### Results for crystals that contain sulfur: elastic constant C12, elastic constant C11, shear modulus and mean nearest-neighbour distance

The elastic constant C12, elastic constant C11, shear modulus and mean nearest-neighbour distance of 6 crystals that contain sulfur were computed with GPAW 26.7.0, using r2SCAN+D3(BJ), and are shown in the following table.

```
crystal     structure  C12 (GPa)  C11 (GPa)  shear modulus (GPa)  mean nearest-neighbour distance (Å)
Rb2S     antifluorite         12      30.89                    8                                3.339
SnSeS            P3m1         33     123.22                   22                                2.626
HfSeS            P3m1         27     139.32                   26                                2.593
HfSnS4           P3m1         33     143.96                   24                                2.554
TaS2        CdI2 type         40     180.91                   35                                2.465
SiS2         P4_2/nmc         -8     192.10                   22                                2.150
```

The mean nearest-neighbour distance ranges from 2.150 Å for SiS2 to 3.339 Å for Rb2S. Read the ranking by mean nearest-neighbour distance backwards and one has the ranking by elastic constant C11, for every crystal in the table.